This page collects the calculated Fermi velocity and density of states near the Fermi level of 8 crystals of space group R-3m, obtained with PBEsol in FLEUR. All crystal structures had been relaxed with another method, r2SCAN, before these runs. Mean atomic masses come from the formulas, not from the calculations.

\begin{tabular}{lrrr}
\hline
crystal & mean atomic mass (u) & mean Fermi velocity (×10⁵ m/s) & DOS within 0.2 eV of the Fermi level (states/eV per atom) \\
\hline
Sc2AsO & 45.2 & 4.36 & 0.43 \\
Sc2AsS & 49.2 & 6.09 & 0.39 \\
GaCuS2 & 49.3 & 4.20 & 0.36 \\
Zr2CN & 52.1 & 8.07 & 0.26 \\
Sc2AsSe & 61.0 & 5.51 & 0.43 \\
MgGeAs2 & 61.7 & 6.22 & 0.55 \\
HfVN2 & 64.4 & 4.36 & 0.48 \\
CdSnAs2 & 95.2 & 7.48 & 0.57 \\
\hline
\end{tabular}

In most cases, a crystal with a higher density of states near the Fermi level also has a higher mean atomic mass. Not all crystals follow this. Sc2AsO has a higher density of states near the Fermi level than Zr2CN (0.43 states/eV per atom against 0.26 states/eV per atom) but a lower mean atomic mass (45.2 u against 52.1 u).